Listed in the table are the effective hole mass and band gap of 8 crystals of four elements, computed with OFR2 using the VASP 6.6.1 code. Keep in mind that a different method, HSE06, was used to relax the crystal structures before these calculations were done. The mean atomic mass in the table is not a calculated result. It follows directly from the chemical formula.

```
crystal               hole mass (mₑ)  mean atomic mass (u)  band gap (eV)
ZnSnAsP (I2_12_12_1)             0.1                 72.50          0.485
AlGa3Ag4Te8 (C2)                 0.2                105.53          0.634
AlGa3Ag4Se8 (C2)                 0.2                 81.21          0.692
Be2Cd3Se4S (I-4m2)               0.3                 70.32          1.171
Mg2CdSeS2 (Cmc2_1)               0.7                 50.69          2.495
Sc3In3WO12 (R3)                  2.0                 45.01          3.112
Sc3Ga3WO12 (R3)                  2.8                 37.89          3.466
Sc3Al3WO12 (R3)                  7.0                 31.14          3.580
```

Sc3Al3WO12 stands out with the largest effective hole mass in the table (7.0 mₑ), while the smallest effective hole mass belongs to ZnSnAsP (0.1 mₑ). The effective hole mass follows the band gap fairly well here. In most pairs of crystals, the one with the larger band gap also has the larger effective hole mass.